## Calculated values of Poisson's ratio, bulk modulus and volume per atom for crystals of space group P1

We calculated the Poisson's ratio, bulk modulus and volume per atom of 9 crystals of space group P1 with PET-OMat-S+D3(BJ) as implemented in UPET, and the values are collected in the table.

| crystal | Poisson's ratio | bulk modulus (GPa) | volume per atom (Å³) |
|---|---|---|---|
| Mg3Zn3Hg2Se4S4 | 0.3505 | 58 | 23.6 |
| Rb2Au2ICl5 | 0.3394 | 14 | 31.1 |
| TaNbSb2 | 0.3012 | 143 | 20.8 |
| In7Sb3As3P | 0.2977 | 49 | 30.7 |
| Al12BiSb2As3P6 | 0.2861 | 71 | 23.0 |
| BiSb5Te3Se4S2 | 0.2821 | 34 | 28.0 |
| MgZnIn2Si2N6 | 0.2748 | 161 | 12.0 |
| ZnCdAsPS6 | 0.2694 | 29 | 21.2 |
| Ga5Sb3AsP | 0.2511 | 58 | 25.6 |

On the whole, the bulk modulus and the volume per atom moved in opposite directions: crystals whose bulk modulus was higher mostly had a smaller volume per atom. Compared with ZnCdAsPS6, Ga5Sb3AsP had a higher bulk modulus (58 GPa against 29 GPa) but a larger volume per atom (25.6 Å³ against 21.2 Å³), contrary to the trend. The highest bulk modulus in the set belonged to MgZnIn2Si2N6, at 161 GPa, while Rb2Au2ICl5 had the lowest bulk modulus, at 14 GPa.